The table below lists the formation energy, Fermi velocity and mean nearest-neighbour distance of 9 crystals of space group R-3m that contain copper, all calculated with LDA in SIESTA.

```
crystal  formation energy (eV/atom)  mean Fermi velocity (×10⁵ m/s)  mean nearest-neighbour distance (Å)
NbCu                          0.284                            5.49                                2.695
CuW                           0.428                            5.87                                2.655
CuPt                         -0.137                            7.94                                2.612
TiCu                          0.103                            3.70                                2.606
Cu3Pt                        -0.039                            9.05                                2.499
CoCu3                         0.077                            4.08                                2.453
NiCu                          0.012                            3.65                                2.441
CuPdO2                       -0.699                            3.07                                1.932
CuO2                         -0.320                            2.66                                1.917
```

One trend stands out: when the formation energy is higher, the mean nearest-neighbour distance is in most cases larger too. Not every pair follows it. Compare CoCu3 and CuPt: the formation energy of CoCu3 is 0.077 eV/atom, that of CuPt is -0.137 eV/atom, but for the mean nearest-neighbour distance we find 2.453 Å for CoCu3 and 2.612 Å for CuPt, so the mean nearest-neighbour distance of CoCu3 is smaller. Among these crystals, CuW has the highest formation energy (0.428 eV/atom). The lowest value, -0.699 eV/atom, is found for CuPdO2.